### Calculated Fermi velocity and density of states near the Fermi level for crystals that contain tin

I ran LDA (VWN) calculations in FLEUR MaX-R8.1 on 7 crystals that contain tin to get their Fermi velocity and density of states near the Fermi level. The table gives the results. Before these calculations I relaxed the structures with r2SCAN. I did not calculate the mean atomic mass. It comes from the chemical formula alone.

| crystal | mean atomic mass (u) | mean Fermi velocity (×10⁵ m/s) | DOS within 0.2 eV of the Fermi level (states/eV per atom) |
|---|---|---|---|
| AuSn (CsCl type) | 158 | 12.1 | 0.430 |
| AuSn (NiAs type) | 158 | 11.6 | 0.330 |
| Cu2SnSb (Cmmm) | 92 | 10.2 | 0.391 |
| MgCuSn (half-Heusler) | 69 | 9.9 | 0.346 |
| CuPd2Sn (Heusler) | 99 | 8.8 | 0.398 |
| NiSn (NiAs type) | 89 | 6.8 | 0.536 |
| Ni2CuSn (F-43m) | 75 | 6.2 | 0.551 |

Where the Fermi velocity is higher, the mean atomic mass tends to be higher too, with some exceptions. An exception I find is MgCuSn, whose Fermi velocity (9.9 ×10⁵ m/s) is higher than that of NiSn (6.8 ×10⁵ m/s) while its mean atomic mass (69 u) is lower than that of NiSn (89 u). The Fermi velocity ranges from 6.2 ×10⁵ m/s for Ni2CuSn to 12.1 ×10⁵ m/s for AuSn (CsCl type).